Electron affinity and minimum direct gap for a set of films that contain iodine

For each of 13 films that contain iodine, the table gives electron affinity and minimum direct gap. Values are results of r2SCAN calculations carried out with VASP. All calculations used geometries relaxed beforehand with PBEsol.

\begin{tabular}{lrrrr}
\hline
crystal & crystal structure & film & electron affinity (eV) & minimum direct gap (eV) \\
\hline
CsI(001) & rock salt & 3.8 Å & 1.0 & 4.613 \\
BaIF(100) & P4/nmm & 11.5 Å & 1.0 & 4.336 \\
Ba3ICl5(10-10) & – & 14 Å, I at the surface & 2.7 & 4.043 \\
CuI(110) & zinc blende & 18.9 Å & 2.9 & 1.931 \\
CsPbI3(010) & Pnma & 7.1 Å & 3.3 & 2.881 \\
In3Tl2I5(001) & – & 12 Å, Tl at the surface & 3.3 & 1.856 \\
InI(001) & – & 12 Å, In at the surface & 3.5 & 1.736 \\
MgZnPI(11-20) & P3m1 & 8.5 Å & 3.7 & 2.142 \\
Cs2TeI6(111) & Fm-3m & 20.1 Å & 4.3 & 1.590 \\
AgAsPI(110) & Pmm2 & 5.5 Å & 4.4 & 0.546 \\
PtI2(110) & P2\_1/c & 10.3 Å & 4.8 & 0.686 \\
Cs2SnI6(111) & Fm-3m & 20.0 Å & 5.4 & 0.448 \\
AgIO4(100) & I-42m & 13.0 Å & 6.5 & 0.412 \\
\hline
\end{tabular}

Of the crystals listed, CsI(001) has the largest minimum direct gap, at 4.613 eV, and AgIO4(100) the smallest, at 0.412 eV. A larger electron affinity mostly goes with a smaller minimum direct gap in this set. A counterexample is MgZnPI(11-20) against In3Tl2I5(001): its electron affinity is larger (3.7 eV against 3.3 eV), but its minimum direct gap of 2.142 eV is larger than the 1.856 eV of In3Tl2I5(001).